For 7 crystals that contain silicon, the Fermi velocity and density of states near the Fermi level were obtained from LDA calculations carried out in Quantum ESPRESSO 7.5, and the results are compiled below. Structural relaxation was performed separately, using PBE, before the properties were computed.

| crystal | structure | mean Fermi velocity (×10⁵ m/s) | DOS within 0.2 eV of the Fermi level (states/eV per atom) |
|---|---|---|---|
| MoSiGe | I4mm | 4.20 | 0.153 |
| Si2GeC | P-4m2 | 4.71 | 0.202 |
| Si3C | P3m1 | 5.20 | 0.221 |
| ZrSi | Cmcm | 4.79 | 0.284 |
| HfSi | Cmmm | 4.90 | 0.475 |
| TaNbSi2 | P4/mmm | 5.49 | 0.663 |
| Fe3Si | Fm-3m | 2.39 | 0.809 |

With 5.49 ×10⁵ m/s, the Fermi velocity of TaNbSi2 is the highest in the set. The lowest Fermi velocity, 2.39 ×10⁵ m/s, is calculated for Fe3Si. The Fermi velocities are not ordered in any evident manner by the densities of states near the Fermi level.